## Crystals that contain tellurium: band gap and effective hole mass

Calculations with optB88-vdW in CP2K 2026.2 supplied the band gap and effective hole mass for the 11 crystals that contain tellurium listed here. Relaxation of the crystal structures preceded these calculations and was carried out with r2SCAN+D3(BJ).

| crystal | structure | band gap (eV) | hole mass (mₑ) |
|---|---|---|---|
| WMoTe2Se2 | Pm | 0.8 | 1.39 |
| W2Mo2Te3Se4S | Pm | 0.7 | 1.18 |
| W3MoTe4Se4 | Cm | 0.9 | 1.13 |
| WMoTeSe2S | Pm | 0.7 | 1.06 |
| Na4SrTe2F2 | P4/mmm | 0.4 | 1.01 |
| W2Mo2TeSe4S3 | Pm | 0.7 | 0.99 |
| W2TeSe2S | Cm | 0.8 | 0.93 |
| W4TeSe6S | Cm | 0.9 | 0.90 |
| W3MoTe2S6 | Pm | 0.7 | 0.89 |
| Ga5InTe6 | Cm | 0.9 | 0.37 |
| ZrHf2Te2S4 | C2/m | 0.4 | 0.31 |

In this table, the band gap and the effective hole mass show no clear relation to each other. The effective hole mass ranges from 0.31 mₑ for ZrHf2Te2S4 to 1.39 mₑ for WMoTe2Se2.